Calculated minimum direct gap, formation energy and refractive index of crystals of space group C2/m

Below are 11 crystals of space group C2/m, each with its minimum direct gap, formation energy and refractive index as calculated with PBEsol in Quantum ESPRESSO.

| crystal | minimum direct gap (eV) | formation energy (eV/atom) | long-wavelength refractive index |
|---|---|---|---|
| Ga2O3 | 2.3 | −1.935 | 2.04 |
| MgCd2C3N6 | 2.6 | −0.188 | 2.07 |
| Zn3CdF8 | 3.0 | −2.250 | 1.62 |
| ZrIn2F6 | 3.1 | −2.806 | 1.83 |
| Si3SnO8 | 3.3 | −2.437 | 1.94 |
| Li5SbO5 | 3.4 | −1.924 | 1.82 |
| Sc2Ti2O7 | 3.8 | −3.378 | 2.16 |
| Na2CO3 | 4.0 | −1.776 | 1.54 |
| NaN3 | 4.3 | −0.177 | 1.54 |
| Mg3CdF8 | 5.2 | −3.176 | 1.48 |
| Be3CdF8 | 5.2 | −2.711 | 1.58 |

A higher refractive index tends to go with a smaller minimum direct gap in this table. Sc2Ti2O7 departs from this tendency: its refractive index is higher than that of Zn3CdF8 (2.16 against 1.62), yet its minimum direct gap is larger (3.8 eV against 3.0 eV).